Below are change in volume per atom, substitution energy and distance to the site's neighbours for 6 sodium-doped crystals. All values come from PET-OMat-S calculations run in UPET.

```
crystal	crystal structure	defect	change in volume (%)	substitution energy (eV)	mean distance to neighbours (Å)
Au5Sn	R32	Na-doped, cell of 24 atoms	-0.9	-0.458	2.966
HfNb2CN2	P-3m1	Na-doped, cell of 24 atoms	-0.5	1.459	2.319
MgSiN2	Pna2_1	Na-doped, cell of 32 atoms	1.7	2.778	2.287
KNbO3	Amm2	Na-doped, cell of 30 atoms	-0.8	0.216	2.891
SiO2	P4_2/mnm	Na-doped, cell of 48 atoms	3.3	10.407	2.065
LiZn3CdPt3	P-4m2	Na-doped, cell of 32 atoms	1.3	1.282	2.811
```

Na-doped SiO2 has the largest change in volume per atom in the table (3.3 %), and Na-doped Au5Sn has the smallest change in volume per atom (−0.9 %). Change in volume per atom and substitution energy mostly change together, with larger changes in volume per atom going along with higher substitution energies. The trend does not always hold. Na-doped LiZn3CdPt3 has a larger change in volume per atom than Na-doped HfNb2CN2 (1.3 % against −0.5 %), yet its substitution energy is lower: 1.282 eV compared with 1.459 eV. All defects are treated as neutral. Their energies refer to exchange of atoms with the pure elements.